**Crystals of the NiAs type: calculated formation energy and lattice parameter c**

The formation energy and lattice parameter c given below for 19 crystals of the NiAs type were obtained from PBEsol calculations performed with VASP 6.6.1.

```
crystal  formation energy (eV/atom)   c (Å)
YN                           −1.523  5.9331
LiI                          −1.379  6.8486
LuTe                         −1.190  7.6379
NbSe                         −0.673  6.9916
CrP                          −0.603  5.9491
FeP                          −0.551  4.9795
MgAu                         −0.446  5.3837
PbTe                         −0.334  7.8515
PtBi                         −0.264  5.4830
PtAs                         −0.260  5.3999
FeSe                         −0.141  4.8891
ZnAu                         −0.118  5.3792
PtSe                         −0.074  5.4956
SbSe                         −0.038  8.1783
AgPt                         −0.037  9.4041
GaP                          −0.019  6.0585
InAs                         −0.016  6.7816
NaBi                          0.122  5.5615
NbCu                          0.597  4.6591
```

The formation energy ranges from −1.523 eV/atom for YN to 0.597 eV/atom for NbCu. For the crystals considered here, knowing the lattice parameter c gives little indication of the formation energy. A similar lattice parameter c does not imply a similar formation energy: YN and CrP have a lattice parameter c of 5.9331 Å and 5.9491 Å respectively, whereas their formation energies are −1.523 eV/atom and −0.603 eV/atom.